# Summary: density and minimum optical phonon frequency of crystals that contain hafnium

The table lists the density and minimum optical phonon frequency of 8 crystals that contain hafnium, which I calculated with PBEsol in the unnamed code.

| crystal | structure | density (g/cm³) | min. optical phonon at Γ (cm⁻¹) |
|---|---|---|---|
| HfO2 | P4_2/nmc | 10.6 | 78 |
| HfTa2Nb2N5 | I4mm | 12.3 | 54 |
| Hf3Al2WC2 | P3m1 | 10.8 | 57 |
| ZrHfSi2O8 | I-4m2 | 5.8 | 132 |
| HfSi3O8 | C2/m | 6.1 | −32 |
| Hf2Zn | I4/mmm | 12.3 | 122 |
| ZrHfMo4N6 | P312 | 9.8 | 154 |
| Zr3HfO8 | P-42m | 7.3 | 98 |

Knowing the density of a crystal here says little about its minimum optical phonon frequency. The mean density is 7.4 g/cm³ for the 4 crystals that contain oxygen and 11.3 g/cm³ for the remaining ones.

Where the table gives a negative phonon frequency, the frequency is in fact imaginary, which tells me the structure is not stable in this form.